Table of volume per atom and density: crystals of two elements

For 13 crystals of two elements, the volume per atom and density given here were computed at the PBE level using VASP 6.6.1.

```json
[
  {"crystal": "Rh2Ir", "structure": "P6/mmm", "volume per atom (Å³)": 14.5, "density (g/cm³)": 15.21},
  {"crystal": "Nb3Sn", "structure": "Pm-3n", "volume per atom (Å³)": 18.8, "density (g/cm³)": 8.78},
  {"crystal": "Ru2Br", "structure": "rutile", "volume per atom (Å³)": 18.4, "density (g/cm³)": 8.46},
  {"crystal": "PbSe", "structure": "P4/nmm", "volume per atom (Å³)": 30.2, "density (g/cm³)": 7.86},
  {"crystal": "TiTe", "structure": "NiAs type", "volume per atom (Å³)": 21.4, "density (g/cm³)": 6.81},
  {"crystal": "GaO2", "structure": "P2_1/c", "volume per atom (Å³)": 10.5, "density (g/cm³)": 5.37},
  {"crystal": "NbSi3", "structure": "Cu3Au type", "volume per atom (Å³)": 14.7, "density (g/cm³)": 5.02},
  {"crystal": "BaTl", "structure": "zinc blende", "volume per atom (Å³)": 62.4, "density (g/cm³)": 4.55},
  {"crystal": "CuH5", "structure": "F-43m", "volume per atom (Å³)": 4.8, "density (g/cm³)": 3.97},
  {"crystal": "Ge3P4", "structure": "P6_3/m", "volume per atom (Å³)": 24.1, "density (g/cm³)": 3.36},
  {"crystal": "SnTe3", "structure": "Fd-3m", "volume per atom (Å³)": 67.3, "density (g/cm³)": 3.09},
  {"crystal": "Al4Cu", "structure": "Im-3m", "volume per atom (Å³)": 18.4, "density (g/cm³)": 3.09},
  {"crystal": "Be7S", "structure": "P1", "volume per atom (Å³)": 9.8, "density (g/cm³)": 2.01}
]
```

The densities range from 2.01 g/cm³ for Be7S to 15.21 g/cm³ for Rh2Ir. The densities and volumes per atom listed here do not follow each other in any evident way. The density of a crystal equals its mean atomic mass divided by its volume per atom. With the mass in u and the volume in Å³, multiplying the quotient by 1.6605 gives the density in g/cm³.